Calculated volume per atom, maximum zone-centre phonon frequency without LO shift, minimum optical phonon frequency and density of crystals that contain vanadium

For 16 crystals that contain vanadium, we calculated volume per atom, maximum zone-centre phonon frequency without LO shift, minimum optical phonon frequency and density with PET-OMat-S in UPET 0.3.1. The results are in the table.

```
crystal,volume per atom (Å³),"max. phonon at Γ, no LO shift (cm⁻¹)",min. optical phonon at Γ (cm⁻¹),density (g/cm³)
VPt8 (I4/mmm),15.257,181.75,88.7,19.49
HfNbVO6 (Cm),12.850,773.06,-89.5,6.01
Li2NbVO6 (Fm-3m),11.540,915.28,-274.5,3.65
VSi2 (I4/mmm),12.907,392.22,285.1,4.59
ScVGe2 (Pmn2_1),16.865,278.11,107.5,5.94
TaV2W (Heusler),15.245,246.04,131.2,12.71
ScVCd2O6 (P4/mmm),12.289,776.94,-433.5,5.63
HfVMo2O8 (C222),13.066,750.65,117.8,5.82
TaVRh2 (P4/mmm),14.791,254.67,106.1,12.28
V2MoN3 (Immm),9.256,560.31,-256.5,7.17
ThV2H2 (P6/mmm),12.994,1137.11,170.9,8.59
ZrTiV2Si4 (Pmm2),15.023,404.11,74.4,4.88
V2Se5 (Pbam),23.858,302.49,23.6,4.94
VAl4HgSe8 (F-43m),22.975,333.47,54.0,5.12
VWSi3Ge (P4mm),13.728,382.32,140.0,7.90
HfVO4 (P2_12_12),11.354,750.91,-419.2,7.15
```

The largest volume per atom is found for V2Se5 (23.858 Å³), the smallest volume per atom for V2MoN3 (9.256 Å³). A larger volume per atom tends to go with a lower maximum zone-centre phonon frequency without LO shift.

Not all crystals follow this. ThV2H2 has a larger volume per atom than V2MoN3, 12.994 Å³ against 9.256 Å³. Its maximum zone-centre phonon frequency without LO shift, 1137.11 cm⁻¹, is still higher than the 560.31 cm⁻¹ of V2MoN3. The 5 crystals that contain oxygen have a mean volume per atom of 12.220 Å³. For the others, the mean is 15.718 Å³. The table lists phonon frequencies. A negative entry is an imaginary frequency. It shows that the structure is not stable in this form.